Properties of crystals that contain ruthenium: degree of spin polarisation near the Fermi level, density of states near the Fermi level and net spin moment per atom

Calculations with WC in FLEUR supplied the degree of spin polarisation near the Fermi level, density of states near the Fermi level and net spin moment per atom shown below for 6 crystals that contain ruthenium. The geometries were taken from an earlier relaxation with PBEsol. The column of mean atomic mass is fixed by the formula of each crystal and is not a computed result.

```
crystal     structure  degree of spin polarisation (%)  DOS within 0.2 eV of the Fermi level (states/eV per atom)  mean atomic mass (u)  net moment per atom (μB)
YRu3Pb2        P6/mmm                               11                                                       1.07                134.42                       0.1
YIn2Ru3        P6/mmm                               20                                                       1.08                103.63                       0.3
Co5Ru            Amm2                                9                                                       1.18                 65.96                       1.1
CoNiRu2          Pmm2                                8                                                       1.26                 79.94                       0.4
Ni3Ru5          Im-3m                               20                                                       1.31                 85.18                       0.1
CoNi2PtRu4     P4/mmm                                7                                                       1.37                 96.96                       0.3
```

A larger net spin moment per atom generally goes with a lower mean atomic mass in this table, with some exceptions. The tendency does not hold for YIn2Ru3 and Ni3Ru5. With a net spin moment per atom of 0.3 μB, YIn2Ru3 exceeds Ni3Ru5 (0.1 μB), while its mean atomic mass of 103.63 u is higher than the 85.18 u of Ni3Ru5. Averaged over the 3 crystals that contain cobalt, the net spin moment per atom is 0.6 μB. The remaining crystals average 0.2 μB.